### Table of band gaps for crystals that contain aluminium

For 11 crystals that contain aluminium, the table gives the band gaps as calculated with PBE0@PBE in GPAW. The geometries come from an earlier relaxation with PBE. The mean atomic mass comes from the formula alone, not from the calculations.

```
crystal    structure  band gap (eV)  mean atomic mass (u)
AlBN2            R3m           5.10                    16
MgAl2O4         Imma           7.05                    20
CaLiAlF6        P312          10.65                    21
YAl3N4          Cmmm           3.66                    28
Al3Ga5O12         P1           5.32                    31
MgHfAl2O6       Imm2           6.50                    35
Al3Ga3P5N         Cm           1.41                    38
Al2AsP            Cm           2.82                    40
Al4SbAs2P       Pmm2           2.07                    51
Al3SbAsP        P3m1           1.86                    51
GaAlAs2          R3m           1.98                    62
```

The band gap ranges from 1.41 eV for Al3Ga3P5N to 10.65 eV for CaLiAlF6. In most cases, a crystal whose band gap is larger has a lower mean atomic mass. An exception: Al4SbAs2P, with a larger band gap than Al3Ga3P5N (2.07 eV against 1.41 eV), has a mean atomic mass of 51 u, which is higher than the 38 u of Al3Ga3P5N. Mean band gap: 2.04 eV for the 4 crystals that contain phosphorus, 5.75 eV for the rest.